This exercise uses calculated data for 14 crystals of space group F-43m. The table gives mean nearest-neighbour distance and density, obtained with MACE-MPA-0 in MACE 0.3.16. Note on the mass column: it comes from the formula alone, not from the calculations. Not every crystal in this list may be possible to make. Calculations of this kind do not answer that question. Some exist only on paper.

| crystal | mean nearest-neighbour distance (Å) | mean atomic mass (u) | density (g/cm³) |
|---|---|---|---|
| In2AsP | 2.612 | 84 | 4.958 |
| Ga2AsP | 2.413 | 61 | 4.586 |
| Zn4GaRe | 2.579 | 86 | 10.282 |
| Al2AsP | 2.408 | 40 | 3.025 |
| MgGaAgPt | 2.779 | 99 | 9.979 |
| Li2AlRh | 2.603 | 36 | 4.396 |
| SnTeS | 2.740 | 93 | 5.243 |
| Li3TaTe2Se2 | 2.570 | 77 | 3.801 |
| MgTi4CdO8 | 2.041 | 33 | 4.626 |
| KEuHfWO6 | 2.194 | 65 | 7.880 |
| Ni2CuAg | 2.565 | 72 | 9.230 |
| NaNbSnBiO6 | 2.226 | 54 | 5.899 |
| AlCu2Mo | 2.592 | 63 | 7.745 |
| BaSrHfTiO6 | 2.180 | 55 | 6.691 |

The mean nearest-neighbour distance and the mean atomic mass go roughly hand in hand here. A larger mean nearest-neighbour distance generally comes with a higher mean atomic mass. Li2AlRh and KEuHfWO6 run against this tendency. Although Li2AlRh has the larger mean nearest-neighbour distance (2.603 Å, compared with 2.194 Å for KEuHfWO6), its mean atomic mass of 36 u is lower than the 65 u of KEuHfWO6.